## Results for films with (101) faces: density of states near the Fermi level and work function

The table lists the density of states near the Fermi level and work function of 8 films with (101) faces, calculated with HISS in the unnamed plane-wave code. Relaxation of the crystal structures had been done with r2SCAN before the present calculations.

| crystal | crystal structure | film | DOS within 0.2 eV of the Fermi level (states/eV per atom) | work function (eV) |
|---|---|---|---|---|
| NiPdSn4(101) | P4/mmm | 14.6 Å | 0.3 | 4.377 |
| Nb2Ni(101) | I4/mcm | 11.4 Å | 0.8 | 4.132 |
| WMo8(101) | I4/mmm | 8.9 Å | 0.5 | 3.866 |
| V5S4(101) | I4/m | 5.9 Å | 0.3 | 3.834 |
| Ti5AlSb2(101) | I4/mcm | 6.9 Å | 0.5 | 3.781 |
| Nb4Sn3(101) | I4/mmm | 7.0 Å | 0.4 | 3.709 |
| Sc3AuRu2(101) | P4/mmm | 12.3 Å | 0.4 | 3.260 |
| La2BiTe(101) | I4_1/amd | 11.6 Å | 0.3 | 3.222 |

The density of states near the Fermi level does not follow the work function in any recognisable way within this table. The largest work function in the table belongs to NiPdSn4(101), the smallest work function to La2BiTe(101).